Calculated band gap and electron affinity of films with (001) faces that contain oxygen

For 12 films with (001) faces that contain oxygen I ran r2SCAN calculations in VASP. The table shows the resulting band gap and electron affinity. The structures were relaxed beforehand with PBE, not with the method used for these values.

```json
[
  {"crystal": "Li2CO3(001)", "crystal structure": "C2/c", "film": "8.7 Å", "band gap (eV)": 5.796, "electron affinity (eV)": 0.6},
  {"crystal": "Li2HIO(001)", "crystal structure": "Pnma", "film": "6.6 Å", "band gap (eV)": 4.562, "electron affinity (eV)": 1.7},
  {"crystal": "TaAlO4(001)", "crystal structure": "C2/m", "film": "12.4 Å", "band gap (eV)": 4.324, "electron affinity (eV)": 2.8},
  {"crystal": "SiO2(001)", "crystal structure": "–", "film": "8 Å, Si at the surface", "band gap (eV)": 3.145, "electron affinity (eV)": 4.1},
  {"crystal": "MgTiO3(001)", "crystal structure": "C2/m", "film": "17.8 Å", "band gap (eV)": 2.527, "electron affinity (eV)": 5.9},
  {"crystal": "TiO2(001)", "crystal structure": "–", "film": "7 Å, O at the surface", "band gap (eV)": 1.869, "electron affinity (eV)": 4.6},
  {"crystal": "Ge3SeO5(001)", "crystal structure": "–", "film": "11 Å, Se at the surface", "band gap (eV)": 1.619, "electron affinity (eV)": 5.0},
  {"crystal": "GeSnO4(001)", "crystal structure": "P2/c", "film": "7.6 Å", "band gap (eV)": 1.235, "electron affinity (eV)": 6.5},
  {"crystal": "ZnO(001)", "crystal structure": "rock salt", "film": "13.0 Å", "band gap (eV)": 1.229, "electron affinity (eV)": 4.2},
  {"crystal": "GeO2(001)", "crystal structure": "rutile", "film": "8.7 Å", "band gap (eV)": 0.944, "electron affinity (eV)": 6.5},
  {"crystal": "SnO2(001)", "crystal structure": "Pbcn", "film": "10.6 Å", "band gap (eV)": 0.902, "electron affinity (eV)": 6.7},
  {"crystal": "VO2(001)", "crystal structure": "rutile", "film": "4.3 Å", "band gap (eV)": 0.218, "electron affinity (eV)": 5.1}
]
```

Li2CO3(001) has the largest band gap in the table at 5.796 eV, and VO2(001) has the smallest band gap at 0.218 eV. I see a tendency for a larger electron affinity to come with a smaller band gap, with a few entries that don't follow it. I'd point to MgTiO3(001) and ZnO(001) as one exception. The electron affinity is 5.9 eV for MgTiO3(001) and 4.2 eV for ZnO(001), while the band gap is 2.527 eV for MgTiO3(001) and 1.229 eV for ZnO(001), so the band gap of MgTiO3(001) is larger despite its larger electron affinity.